Data on crystals with the zinc-blende structure: lattice parameter a, density and band gap

For 13 crystals with the zinc-blende structure, the lattice parameter a, density and band gap given here were obtained from rSCAN calculations carried out with VASP.

| crystal | a (Å) | density (g/cm³) | band gap (eV) |
|---|---|---|---|
| BeO | 3.79 | 3.049 | 7.8 |
| AlP | 5.47 | 2.355 | 1.9 |
| NiSb | 5.65 | 6.630 | 0.0 |
| TaGe | 5.82 | 8.525 | 0.0 |
| TiGe | 5.82 | 4.050 | 0.4 |
| HgS | 5.94 | 7.387 | 0.0 |
| PdTe | 6.00 | 7.202 | 0.0 |
| GeSn | 6.14 | 5.503 | 0.0 |
| HgSe | 6.20 | 7.807 | 0.0 |
| GePb | 6.36 | 7.221 | 0.0 |
| GaBi | 6.36 | 7.189 | 0.0 |
| HgTe | 6.59 | 7.634 | 0.0 |
| InBi | 6.77 | 6.937 | 0.0 |

In general, a larger band gap goes along with a smaller lattice parameter a in this set. The tendency does not hold for every pair. TiGe has the larger band gap (0.4 eV against 0.0 eV for NiSb), yet its lattice parameter a of 5.82 Å is larger than that of NiSb, at 5.65 Å. The lattice parameter a is largest for InBi, at 6.77 Å, and smallest for BeO, at 3.79 Å. In the series HgS 5.94 Å, HgSe 6.20 Å, HgTe 6.59 Å, each step down the group brings an increase in the lattice parameter a.